### Net spin moment per atom and density of states near the Fermi level for a set of films with (001) faces that contain cobalt

For this report I calculated the net spin moment per atom and density of states near the Fermi level of 8 films with (001) faces that contain cobalt, using LDA in FLEUR, and the results are gathered in the table below. Prior to the calculations reported here, each structure was relaxed with PBEsol.

| crystal | crystal structure | film | net moment per atom (μB) | DOS within 0.2 eV of the Fermi level (states/eV per atom) |
|---|---|---|---|---|
| FeCo2(001) | I4/mmm | 15.9 Å | 1.84 | 1.394 |
| Fe3Co2(001) | I4/mmm | 14.1 Å | 2.29 | 1.045 |
| Fe3CoNi(001) | – | 13 Å, Co at the surface | 1.82 | 1.335 |
| Co2Ni3(001) | Immm | 18.4 Å | 1.02 | 1.281 |
| Fe2CoO3(001) | – | 13 Å, Fe at the surface | 1.80 | 0.852 |
| Co5Ni(001) | P2/m | 12.0 Å | 1.44 | 1.169 |
| Co(001) | fcc | 19.3 Å | 1.58 | 1.240 |
| FeCoSnO3(001) | – | 13 Å, Sn at the surface | 1.13 | 0.639 |

For these crystals, the density of states near the Fermi level and the net spin moment per atom seem to vary independently of each other. The 3 crystals that contain nickel have a mean density of states near the Fermi level of 1.262 states/eV per atom, whereas the others have a mean of 1.034 states/eV per atom.